## Table of band gaps for crystals of the CdI2 type

We calculate the band gaps of 7 crystals of the CdI2 type. We use PBE0 and run the calculations in PySCF 2.15.1. The table below shows the results. Before these calculations we relax all structures with PBE+D3(BJ). The mean atomic mass is not a calculated result. It follows from the formula alone.

| crystal | band gap (eV) | mean atomic mass (u) |
|---|---|---|
| ZrS2 | 2.09 | 51.78 |
| SnS2 | 2.65 | 60.94 |
| HfS2 | 2.49 | 80.87 |
| ZrSe2 | 1.30 | 83.06 |
| SnSe2 | 1.57 | 92.22 |
| HfSe2 | 1.64 | 112.14 |
| PbI2 | 3.50 | 153.67 |

We find no clear link between the mean atomic mass and the band gap in these crystals. The band gap ranges from 1.30 eV for ZrSe2 to 3.50 eV for PbI2.